For 6 crystals that contain sulfur, the effective electron masses were calculated with PW91, using GPAW 26.7.0, and are given in the following table. The crystal structures had previously been relaxed with rev-vdW-DF2. The column of mean atomic masses does not derive from the calculations. It follows from the composition given by the formula.

```
crystal	electron mass (mₑ)	mean atomic mass (u)
Ge2SeS (P2_1/m)	0.25	64
Ge2SeS (Cc)	0.25	64
GeSnSeS (Pmc2_1)	0.31	76
Sn3Se5S (P3m1)	0.29	87
WMo3Te6S2 (Pm)	0.62	108
Pb4TeSe2S (Pm)	0.33	143
```

A mean effective electron mass of 0.27 mₑ is found for the 3 crystals that contain germanium, and one of 0.41 mₑ for the rest. The effective electron mass and the mean atomic mass tend to rise together across the table. Of GeSnSeS and Sn3Se5S, it is GeSnSeS that has the larger effective electron mass (0.31 mₑ, against 0.29 mₑ for Sn3Se5S). Its mean atomic mass, however, is lower: 76 u against 87 u.